The work function and layer spacing of the 17 sheets that contain tellurium in the following table are calculated values, obtained with rev-vdW-DF2 as implemented in VASP.

<table>
<tr><th>crystal</th><th>form</th><th>work function (eV)</th><th>layer spacing (Å)</th></tr>
<tr><td>Ta2Te</td><td>2 layers</td><td>3.97</td><td>10.92</td></tr>
<tr><td>MnFeTe2</td><td>2 layers</td><td>4.53</td><td>6.46</td></tr>
<tr><td>FeTe</td><td>4 layers</td><td>4.54</td><td>6.53</td></tr>
<tr><td>AlCuSb4Te8</td><td>2 layers</td><td>4.56</td><td>13.40</td></tr>
<tr><td>ZrTe5</td><td>2 layers</td><td>4.62</td><td>7.33</td></tr>
<tr><td>HfTaTe4</td><td>2 layers</td><td>4.69</td><td>6.74</td></tr>
<tr><td>PtTe</td><td>parallel, Te over Pt</td><td>4.79</td><td>7.21</td></tr>
<tr><td>ZrNbTe2S2</td><td>2 layers</td><td>4.98</td><td>6.47</td></tr>
<tr><td>SnTeS</td><td>4 layers</td><td>5.06</td><td>6.06</td></tr>
<tr><td>CoTe2</td><td>parallel, Te over Co</td><td>5.07</td><td>5.96</td></tr>
<tr><td>HfTeS</td><td>2 layers</td><td>5.11</td><td>6.65</td></tr>
<tr><td>Ti2PTe2</td><td>parallel, Te over P</td><td>5.14</td><td>9.59</td></tr>
<tr><td>Sc2Te2S</td><td>2 layers</td><td>5.15</td><td>9.84</td></tr>
<tr><td>VTe2</td><td>parallel, Te over a hollow</td><td>5.18</td><td>6.78</td></tr>
<tr><td>CrTe2</td><td>2 layers</td><td>5.25</td><td>6.11</td></tr>
<tr><td>In2Te3</td><td>3 layers</td><td>5.45</td><td>9.49</td></tr>
<tr><td>Ga2TeSe2</td><td>2 layers</td><td>5.50</td><td>9.53</td></tr>
</table>

Within this set, knowing the layer spacing of a crystal says little about its work function. At one end of the range stands AlCuSb4Te8, whose layer spacing of 13.40 Å is the largest in the table, and at the other end CoTe2, with 5.96 Å.